Below are the elastic constant C33, shear modulus, bulk modulus and elastic constant C11 for 11 crystals that contain silicon. All values were calculated with HSE06 using VASP.

```
crystal             C33 (GPa)  shear modulus (GPa)  bulk modulus (GPa)  C11 (GPa)
CdSiSb2 (I-42d)            72                 27.4               52.10       78.9
In2CdSiAs4 (I-42m)         86                 32.8               60.27       91.2
Ga2SiSe (I-42d)           103                 37.9               61.78       94.0
CdSiAs2 (I-42d)            93                 36.0               69.82      107.0
ZrSiSe4 (I4_1/amd)        203                 35.1               72.44      116.5
MgSiP2 (I-42d)             90                 38.2               80.44      131.6
CdSiP2 (I-42d)            112                 43.6               84.01      129.2
ZrSiS4 (I4_1/amd)         239                 44.0               88.40      142.9
ZrHfSiGeO8 (I-4m2)        484                102.5              226.61      407.7
ZrSiO4 (I4_1/amd)         492                107.9              228.69      420.2
Hf2SiGeO8 (I-4m2)         493                106.8              233.29      424.8
```

Of all the crystals listed, Hf2SiGeO8 has the highest elastic constant C33 (493 GPa) and CdSiSb2 the lowest (72 GPa). A higher bulk modulus mostly goes with a higher elastic constant C33 in this table. MgSiP2 goes against this tendency. Its bulk modulus is higher than that of Ga2SiSe (80.44 GPa against 61.78 GPa), yet its elastic constant C33, 90 GPa, is lower than the 103 GPa of Ga2SiSe. The 3 crystals that contain oxygen have a mean elastic constant C33 of 490 GPa. For the others, the mean is 125 GPa. Not all of these crystals are necessarily possible to make, and some exist only on paper. Calculations like these cannot settle that question.